### Calculated maximum shift of a host atom and maximum gap near the Fermi level of point defects in crystals that contain yttrium

For 11 point defects in crystals that contain yttrium, the maximum shift of a host atom and maximum gap near the Fermi level were calculated with r2SCAN+rVV10, using the unnamed code, and the results are collected in the following table.

\begin{tabular}{lrrrr}
\hline
crystal & crystal structure & defect & max. shift of a host atom (Å) & max. gap near the Fermi level (eV) \\
\hline
Y2CS & R-3m & S vacancy, cell of 27 atoms & 0.0 & 0.399 \\
Y3Sc4InN8 & Pmmm & Y-on-Sc antisite, cell of 32 atoms & 0.1 & 0.641 \\
Y3Sc4N7 & C2/m & F interstitial, cell of 43 atoms & 0.3 & 0.658 \\
YScInN3 & I4mm & N vacancy (next to 1 In, 4 Sc and 1 Y), cell of 29 atoms & 0.4 & 0.873 \\
Y2Mn2O7 & Fd-3m & Mn vacancy, cell of 43 atoms & 0.2 & 1.140 \\
YTaPb2O6 & Amm2 & Pb vacancy, cell of 29 atoms & 0.7 & 2.605 \\
YNbO4 & C2/c & O vacancy (3-fold site), cell of 23 atoms & 0.2 & 2.914 \\
YTaO4 & P2/c & O vacancy (3-fold site), cell of 23 atoms & 0.2 & 2.950 \\
Y2ScAlO6 & R3 & O vacancy (next to 1 Al, 1 Sc and 2 Y), cell of 39 atoms & 0.1 & 2.980 \\
La3YO6 & P3m1 & O vacancy (site 5 of 6), cell of 39 atoms & 0.1 & 3.156 \\
LaY3O6 & P3m1 & Y vacancy (site 2 of 3), cell of 29 atoms & 0.6 & 4.177 \\
\hline
\end{tabular}

The table offers no clear connection between the maximum gap near the Fermi level of a crystal and its maximum shift of a host atom. The maximum shift of a host atom is largest for the Pb vacancy in YTaPb2O6, at 0.7 Å, and smallest for the S vacancy in Y2CS, at 0.0 Å.